**Crystals of space group Pm: Young's modulus, longitudinal speed of sound and minimum optical phonon frequency**

The table lists 14 crystals of space group Pm. For each, it gives the Young's modulus, longitudinal speed of sound and minimum optical phonon frequency. All values were calculated with SevenNet-0 in SevenNet.

| crystal | Young's modulus (GPa) | longitudinal speed of sound (km/s) | min. optical phonon at Γ (cm⁻¹) |
|---|---|---|---|
| Ag2PdSn | 39.87 | 3.1 | 31.8 |
| Mg3Zn2CdTe6 | 31.62 | 3.4 | 32.0 |
| Mg7HgTe8 | 31.99 | 3.5 | 23.1 |
| Ni2Pt2SiGe3 | 61.43 | 3.9 | 36.5 |
| NiCu4AgSn2 | 64.65 | 4.0 | 43.9 |
| Ni2PdIrGe4 | 73.55 | 4.2 | 59.7 |
| CaZn2CdO4 | 59.43 | 4.7 | 64.0 |
| Fe6Co2Ni3Pt | 142.63 | 5.0 | 94.0 |
| Zn2CdCuO4 | 71.20 | 5.1 | 57.1 |
| Fe2Co3Ni6Pt | 155.99 | 5.3 | 65.4 |
| Zr2HfWSi4 | 137.93 | 5.3 | 89.1 |
| Mg3Zn2CdS6 | 60.82 | 5.3 | 55.1 |
| Ni8Si7Ge | 103.15 | 5.8 | 72.8 |
| Fe3NiB4 | 224.14 | 7.2 | 136.2 |

The top value of the Young's modulus belongs to Fe3NiB4: 224.14 GPa. The bottom value belongs to Mg3Zn2CdTe6: 31.62 GPa. The minimum optical phonon frequency and the Young's modulus tend to rise together. A higher minimum optical phonon frequency usually comes with a higher Young's modulus. Some crystals may not follow. CaZn2CdO4 and NiCu4AgSn2 break this trend. CaZn2CdO4 has the higher minimum optical phonon frequency of the two, 64.0 cm⁻¹ against 43.9 cm⁻¹. Yet its Young's modulus is lower: 59.43 GPa against 64.65 GPa.